Using GPAW 26.7.0 with WC, we computed the band gaps of 10 crystals that contain lithium. The table summarizes the results. Structural relaxation was done separately, with PBEsol. Mean atomic mass is set by the formula alone and is not a calculated quantity.

```
crystal	structure	band gap (eV)	mean atomic mass (u)
LiAg3	I4/mmm	0.000	83
LiTa2AuO6	R3	1.616	66
Li2Sb2Se3S	P1	0.000	66
Li3Bi	Fm-3m	0.439	57
LiTa2AgO6	R3	2.158	57
LiTa2CuO6	R3	1.142	53
Li9BiSb2	Immm	0.626	43
Li2TaNbO6	R3	3.291	38
Li7TaO6	R3	4.430	23
NaLi3V4O12	C2	3.011	22
```

- Down the group, the band gap does not change in one direction: LiTa2CuO6 1.142 eV, LiTa2AgO6 2.158 eV, LiTa2AuO6 1.616 eV.
- Crystals with a larger band gap tend to have a lower mean atomic mass.
- Despite a band gap of 2.158 eV, larger than the 0.626 eV of Li9BiSb2, LiTa2AgO6 has a mean atomic mass of 57 u, which is higher than the 43 u of Li9BiSb2.
- Taken as a group, the 6 crystals that contain oxygen have a mean band gap of 2.608 eV, while the others have one of 0.266 eV.

Compared with measurement, band gaps from WC are usually too small.